Computed maximum atomic spin moment and degree of spin polarisation near the Fermi level of crystals that contain scandium

Below are the maximum atomic spin moment and degree of spin polarisation near the Fermi level of 9 crystals that contain scandium, all calculated with PBEsol in VASP 6.6.1.

```
crystal,structure,max. spin moment of an atom (μB),degree of spin polarisation (%)
ScInNiO4,I4mm,0.37,45.9
ScNiO3,R-3c,0.49,21.1
ScCo2,cubic Laves,0.70,25.2
LaSc2TiO6,R32,0.85,100.0
LiScVS4,P2/m,1.04,91.9
ScFe3B2,P6/mmm,1.16,42.1
Sc2FeRuO6,C2/m,2.05,36.0
ErScC4,Pmmm,2.38,77.9
Sc2MnSiN4,P-6m2,3.62,37.3
```

In terms of maximum atomic spin moment, the range runs from 0.37 μB for ScInNiO4 up to 3.62 μB for Sc2MnSiN4. For these crystals, the maximum atomic spin moment does not follow the degree of spin polarisation near the Fermi level in any obvious way.